A table of 11 crystals of two elements is given below, with the density and degree of spin polarisation near the Fermi level of each. These quantities were computed with PBE, and VASP was used for the calculations.

| crystal | density (g/cm³) | degree of spin polarisation (%) |
|---|---|---|
| TbO (rock salt) | 10.0 | 89.2 |
| Co3Au5 (P4mm) | 15.6 | 61.4 |
| Co5Cu3 (Pmm2) | 8.9 | 63.2 |
| VAg3 (Cu3Au type) | 8.8 | 33.9 |
| Ni3Ag (Fm-3m) | 9.3 | 74.0 |
| FeCo5 (P-3m1) | 8.8 | 70.0 |
| FeCo9 (P-6m2) | 8.9 | 63.0 |
| FeNi3 (R-3m) | 8.7 | 71.1 |
| NiO (zinc blende) | 5.5 | 61.6 |
| Au7Mo (Im-3m) | 16.9 | 27.2 |
| Co3Cu (P-6m2) | 9.0 | 68.2 |

For Au7Mo, the density is highest in the table, at 16.9 g/cm³. For NiO, it is lowest, at 5.5 g/cm³. From these values, no clear connection between degree of spin polarisation near the Fermi level and density can be drawn. For the 3 crystals that contain nickel, the density averages 7.8 g/cm³. The remaining crystals average 10.9 g/cm³.